# Change in volume per atom and distance to the site's neighbours of point defects in crystals that contain arsenic

We calculate the change in volume per atom and distance to the site's neighbours of 15 point defects in crystals that contain arsenic with PBE, running GPAW, and collect the results in this table.

```
crystal    crystal structure                                                                defect  change in volume (%)  mean distance to neighbours (Å)
In5As2P3                Imm2                                                                20% Zn                -4.803                            2.467
Al4SbAsP2              P-42m                                             C-doped, cell of 32 atoms                -3.407                            2.022
BaZnCuAs2              I-4m2                                                                20% Ni                -1.012                            2.354
AlAs             zinc blende                                             S-doped, cell of 32 atoms                -0.920                            2.484
NbAsP                   C2/m                                                               8.33% W                -0.570                            2.657
GaAlAs2                  R3m                                             S-doped, cell of 28 atoms                 0.106                            2.501
PtAs2                   Pa-3                                                               3.12% S                 0.126                            2.481
Al5InAs6               P-3m1                                            Ge-doped, cell of 36 atoms                 0.382                            2.711
GaAs                   I-4m2                       12.5% Si, −2% biaxial strain in the (001) plane                 0.684                            2.454
GaInAs2                  R3m  Sn-doped, +0.8% biaxial strain in the (0001) plane, cell of 28 atoms                 0.946                            2.715
GaIn2As3               I-4m2                                                                10% Sn                 0.996                            2.678
AlInAs2                  R3m  Pb-doped, −1.2% biaxial strain in the (0001) plane, cell of 28 atoms                 1.351                            2.764
In4AsP3                  R3m                                            Sb-doped, cell of 32 atoms                 1.499                            2.763
SnAs               rock salt                                                              12.5% Sb                 2.676                            2.985
KMgAs                   Pmmn     Bi-doped, −3% biaxial strain in the (100) plane, cell of 24 atoms                 3.263                            2.951
```

The table's largest change in volume per atom belongs to Bi-doped KMgAs (3.263 %), its smallest to In5As2P3 with 20% Zn (-4.803 %). A larger distance to the site's neighbours generally goes with a larger change in volume per atom in this table. NbAsP with 8.33% W and GaAs with 12.5% Si run against this tendency: NbAsP with 8.33% W has the larger distance to the site's neighbours (2.657 Å against 2.454 Å), yet its change in volume per atom is smaller (-0.570 % against 0.684 %). A further exception involves In5As2P3 with 20% Zn and BaZnCuAs2 with 20% Ni. In5As2P3 with 20% Zn has the larger distance to the site's neighbours (2.467 Å against 2.354 Å), but its change in volume per atom is smaller (-4.803 % against -1.012 %). Nearly equal distances to the site's neighbours (2.467 Å for In5As2P3 with 20% Zn, 2.484 Å for S-doped AlAs) go with clearly different changes in volume per atom (-4.803 % and -0.920 %). The 4 crystals that contain phosphorus have a mean change in volume per atom of -1.820 %. The others average 0.782 %.